## Debye temperature, birefringence and minimum direct gap for crystals of three elements

This table gives the Debye temperature, birefringence and minimum direct gap of 13 crystals of three elements. The values come from PBEsol calculations run in VASP 6.6.1.

```
crystal           elastic Debye temperature (K)  birefringence, extraordinary less ordinary index  minimum direct gap (eV)
LiPF6 (R-3)                               379.6                                             0.001                      7.8
KYS2 (R-3m)                               346.5                                            -0.298                      2.9
BaNa2S2 (P-3m1)                           290.1                                            -0.057                      3.0
Ca2OsH6 (Fm-3m)                           450.4                                             0.000                      2.6
Zn2BeS3 (R3m)                             417.4                                             0.041                      2.8
Na4Br3Cl (Pm-3m)                          232.8                                             0.000                      4.3
SrZrO3 (P4/mbm)                           573.9                                             0.017                      3.4
ZnCO3 (R-3c)                              557.5                                            -0.255                      4.5
RbLiSe (P4/nmm)                           221.2                                            -0.060                      2.4
NbGaO4 (I-4m2)                            446.9                                            -0.021                      2.1
Y3GaO6 (R3)                               471.6                                            -0.062                      4.3
Al3GaP4 (P-43m)                           499.5                                             0.000                      1.5
LiAgCl2 (R3m)                             137.4                                             0.003                      2.2
```

The Debye temperature ranges from 137.4 K for LiAgCl2 to 573.9 K for SrZrO3. No clear link between the Debye temperature and the minimum direct gap appears in these data. The 3 crystals that contain lithium have a mean Debye temperature of 246.1 K. The other crystals have a mean of 428.7 K.